All entries in the table below, the distance to the site's neighbours and change in volume per atom of 19 silver-doped crystals, are results of calculations with SevenNet-0 performed in SevenNet.

| crystal | crystal structure | defect | mean distance to neighbours (Å) | change in volume (%) |
|---|---|---|---|---|
| PbTe | rock salt | Ag-doped, cell of 32 atoms | 3.1788 | -1.723 |
| Mg6AlSn | P-6m2 | Ag-doped, cell of 24 atoms | 3.0884 | -1.336 |
| In | bcc | Ag-doped, cell of 32 atoms | 3.0449 | -1.256 |
| LuInCu2 | Heusler | Ag-doped, cell of 32 atoms | 2.8474 | -0.314 |
| Zr3Ti2Si3 | P6_3/mcm | Ag-doped, cell of 32 atoms | 2.8220 | 0.637 |
| FeSb3 | Im-3 | Ag-doped, cell of 32 atoms | 2.7986 | 2.475 |
| Pt5Rh3 | I4/mmm | Ag-doped, cell of 32 atoms | 2.7850 | 0.310 |
| Cu3Ge | P6_3/mmc | Ag-doped, cell of 24 atoms | 2.7177 | 2.419 |
| Sr2AlGa3Au4 | C222 | Ag-doped, cell of 30 atoms | 2.6977 | 0.422 |
| In2S3 | R-3c | Ag-doped, cell of 40 atoms | 2.6833 | -0.540 |
| MgZnSe2 | R3m | Ag-doped, cell of 28 atoms | 2.6726 | 1.211 |
| FeRh | CsCl type | Ag-doped, cell of 32 atoms | 2.6702 | 0.625 |
| Zn6TeSeS4 | R3 | Ag-doped, cell of 24 atoms | 2.5885 | 1.024 |
| PdPtSi | half-Heusler | Ag-doped, cell of 24 atoms | 2.5534 | 0.904 |
| Mg2ZnO3 | P-3m1 | Ag-doped, cell of 24 atoms | 2.2873 | 2.199 |
| GeFe2O4 | spinel | Ag-doped, cell of 28 atoms | 2.2151 | 3.335 |
| InN | zinc blende | Ag-doped, cell of 32 atoms | 2.2038 | 0.448 |
| SnSiO4 | Cmmm | Ag-doped, cell of 24 atoms | 2.1443 | 6.069 |
| Ta2O5 | C2/c | Ag-doped, cell of 28 atoms | 2.1105 | 1.661 |

As a rule, crystals with a larger distance to the site's neighbours tend to have a smaller change in volume per atom, though the tendency is not strict. The tendency breaks down for Ag-doped FeSb3 and Ag-doped InN: Ag-doped FeSb3 has the larger distance to the site's neighbours of the two (2.7986 Å against 2.2038 Å), yet its change in volume per atom (2.475 %) is larger than that of Ag-doped InN (0.448 %).